### Results for crystals that contain germanium: mean nearest-neighbour distance, density of states near the Fermi level and formation energy

Here you find 16 crystals that contain germanium, each with its mean nearest-neighbour distance, density of states near the Fermi level and formation energy. These numbers come from PBE calculations run in VASP.

\begin{tabular}{lrrrr}
\hline
crystal & structure & mean nearest-neighbour distance (Å) & DOS within 0.2 eV of the Fermi level (states/eV per atom) & formation energy (eV/atom) \\
\hline
Si5Ge2Pb & R3m & 2.4194 & 0.11 & 0.18 \\
Si3Ge2Sn2C3 & P3m1 & 2.0985 & 0.11 & 0.47 \\
Si5Ge2C3 & Imm2 & 2.0137 & 0.15 & 0.13 \\
GeSn2Pb2 & R3m & 2.8183 & 0.21 & 0.16 \\
MoGe2 & I4/mmm & 2.6931 & 0.25 & -0.14 \\
ZnGeTe2 & R-3m & 2.9233 & 0.31 & -0.12 \\
PdGe & Pmma & 2.5552 & 0.36 & -0.16 \\
Ti3Pd2PtGe3 & Amm2 & 2.5753 & 0.53 & -0.71 \\
Mo3Ge & Pm-3n & 2.5545 & 0.54 & -0.15 \\
Zr3NbGe2C2 & Cmm2 & 2.2156 & 0.56 & -0.09 \\
ScRuGe2 & Heusler & 2.7563 & 0.58 & -0.39 \\
Co2Pd4SiGe2 & Pm & 2.3973 & 0.58 & -0.38 \\
Pd5GePb & R3m & 2.5771 & 0.60 & -0.16 \\
YbNi2SiGe & I4mm & 2.4663 & 0.62 & -0.67 \\
Ni2Ru2SiGe & P3m1 & 2.4460 & 0.73 & -0.28 \\
GdFe2Ge2 & I4/mmm & 2.5015 & 1.00 & -0.45 \\
\hline
\end{tabular}

On the whole, a higher formation energy tends to come with a lower density of states near the Fermi level. Pd5GePb and Ti3Pd2PtGe3 go against this tendency. With a formation energy of -0.16 eV/atom, Pd5GePb is above Ti3Pd2PtGe3 (-0.71 eV/atom), while the density of states near the Fermi level of Pd5GePb, 0.60 states/eV per atom, is higher than that of Ti3Pd2PtGe3, 0.53 states/eV per atom. A further case that runs against the tendency: Zr3NbGe2C2 has a higher formation energy than PdGe (-0.09 eV/atom and -0.16 eV/atom), and still its density of states near the Fermi level is higher, at 0.56 states/eV per atom compared with 0.36 states/eV per atom for PdGe. Looking at the formation energy column, the values range from -0.71 eV/atom for Ti3Pd2PtGe3 up to 0.47 eV/atom for Si3Ge2Sn2C3. These calculations say nothing about whether every crystal here can be made, and some are known only on paper.